## Calculated bulk modulus and elastic constant C11 for crystals that contain molybdenum

For 7 crystals that contain molybdenum we have calculated the bulk modulus and elastic constant C11 with PBEsol, and the runs were done in GPAW 26.7.0. The results are tabulated below. The mean atomic mass given in the table is simply taken from the formula of each crystal.

| crystal | structure | bulk modulus (GPa) | mean atomic mass (u) | C11 (GPa) |
|---|---|---|---|---|
| TaMoC2 | P-6m2 | 337 | 75 | 559.0 |
| WMo | CsCl type | 301 | 140 | 521.6 |
| TaMoC2 | P-6 | 296 | 75 | 439.4 |
| NbMo2 | P-3m1 | 246 | 95 | 384.6 |
| MnAl2Mo3 | P4mm | 202 | 66 | 338.7 |
| MoAs | I4_1md | 203 | 85 | 321.0 |
| Ta2Mo | P-3m1 | 227 | 153 | 311.3 |

By and large, the elastic constant C11 rises with the bulk modulus. Crystals whose bulk modulus is higher tend to have an elastic constant C11 that is higher. Compare Ta2Mo and MnAl2Mo3. Although Ta2Mo has the higher bulk modulus (227 GPa, with 202 GPa for MnAl2Mo3), its elastic constant C11 is lower, at 311.3 GPa against 338.7 GPa. For elastic constant C11, the extremes are TaMoC2 (P-6m2) at 559.0 GPa and Ta2Mo at 311.3 GPa, the former being the highest and the latter the lowest in the set.